## Work function and density of states near the Fermi level of films with (111) faces

Listed here are 16 films with (111) faces together with their work function and density of states near the Fermi level, which were obtained from PBEsol calculations in GPAW. The geometries used here come from an earlier relaxation with PBE.

| crystal | crystal structure | film | work function (eV) | DOS within 0.2 eV of the Fermi level (states/eV per atom) |
|---|---|---|---|---|
| K(111) | bcc | 12.1 Å | 2.2 | 0.771 |
| La3In(111) | Cu3Au type | 14.7 Å | 3.1 | 1.350 |
| LiCd(111) | Fd-3m | 15.5 Å | 3.1 | 0.365 |
| LaScPt6(111) | – | 9 Å, La at the surface | 3.1 | 0.894 |
| Lu5H8I2(111) | – | 14 Å, I at the surface | 3.5 | 0.151 |
| CeSn3(111) | – | 8 Å, Ce at the surface | 3.9 | 1.999 |
| CeY2Sn9(111) | – | 8 Å, Y at the surface | 4.0 | 0.984 |
| Mo(111) | bcc | 12.8 Å | 4.1 | 0.860 |
| AuBi2(111) | fluorite | 8.2 Å | 4.1 | 0.444 |
| Mg2Zr9Al(111) | – | 8 Å, Mg at the surface | 4.1 | 1.567 |
| TiH2(111) | fluorite | 7.7 Å | 4.3 | 0.766 |
| NiSi2(111) | fluorite | 12.6 Å | 4.6 | 0.318 |
| Cu2Pt3(111) | – | 12 Å, Cu at the surface | 4.8 | 1.144 |
| Ni2Au3(111) | – | 12 Å, Ni at the surface | 4.9 | 1.550 |
| Au(111) | – | 12 Å, Au at the surface | 5.3 | 0.310 |
| Fe3Pt2Os3(111) | – | 9 Å, Os at the surface | 5.6 | 1.083 |

Of all entries, Lu5H8I2(111) has the lowest density of states near the Fermi level at 0.151 states/eV per atom, whereas CeSn3(111) reaches 1.999 states/eV per atom, the highest density of states near the Fermi level listed. Within this set, the density of states near the Fermi level does not follow the work function in any obvious way.